The following table holds the ionisation energy, electron affinity and band gap of 13 sheets that contain zirconium. The values come from calculations in GPAW with HSE06@PBE. The crystal structures were relaxed beforehand with PBE+D3(BJ).

```json
[
  {"crystal": "ZrSeS", "form": "single layer", "ionisation energy (eV)": 6.24, "electron affinity (eV)": 4.737, "band gap (eV)": 1.507},
  {"crystal": "ZrBrN", "form": "2 layers", "ionisation energy (eV)": 7.04, "electron affinity (eV)": 3.920, "band gap (eV)": 3.125},
  {"crystal": "ZrHfO4", "form": "2 layers", "ionisation energy (eV)": 9.05, "electron affinity (eV)": 2.742, "band gap (eV)": 6.304},
  {"crystal": "ZrS2", "form": "2 layers", "ionisation energy (eV)": 6.92, "electron affinity (eV)": 4.912, "band gap (eV)": 2.005},
  {"crystal": "Zr2HfS6", "form": "2 layers", "ionisation energy (eV)": 6.89, "electron affinity (eV)": 4.904, "band gap (eV)": 1.984},
  {"crystal": "ZrHfSeS3", "form": "2 layers", "ionisation energy (eV)": 6.47, "electron affinity (eV)": 4.839, "band gap (eV)": 1.629},
  {"crystal": "ZrMo2O8", "form": "2 layers", "ionisation energy (eV)": 10.00, "electron affinity (eV)": 4.963, "band gap (eV)": 5.038},
  {"crystal": "ZrCl2", "form": "3 layers", "ionisation energy (eV)": 4.07, "electron affinity (eV)": 2.672, "band gap (eV)": 1.397},
  {"crystal": "ZrHfSe4", "form": "2 layers", "ionisation energy (eV)": 5.88, "electron affinity (eV)": 4.777, "band gap (eV)": 1.098},
  {"crystal": "ZrHf2Se4S2", "form": "single layer", "ionisation energy (eV)": 6.08, "electron affinity (eV)": 4.656, "band gap (eV)": 1.429},
  {"crystal": "ZrHf2Se6", "form": "3 layers", "ionisation energy (eV)": 5.87, "electron affinity (eV)": 4.780, "band gap (eV)": 1.091},
  {"crystal": "ZrSn3S8", "form": "single layer", "ionisation energy (eV)": 7.22, "electron affinity (eV)": 5.452, "band gap (eV)": 1.764},
  {"crystal": "ZrSn2S6", "form": "single layer", "ionisation energy (eV)": 7.20, "electron affinity (eV)": 5.309, "band gap (eV)": 1.888}
]
```

In most cases, a higher ionisation energy goes with a larger band gap. ZrSn3S8 and ZrS2 depart from this tendency. The ionisation energy of ZrSn3S8 is higher (7.22 eV against 6.92 eV), but its band gap is smaller (1.764 eV against 2.005 eV).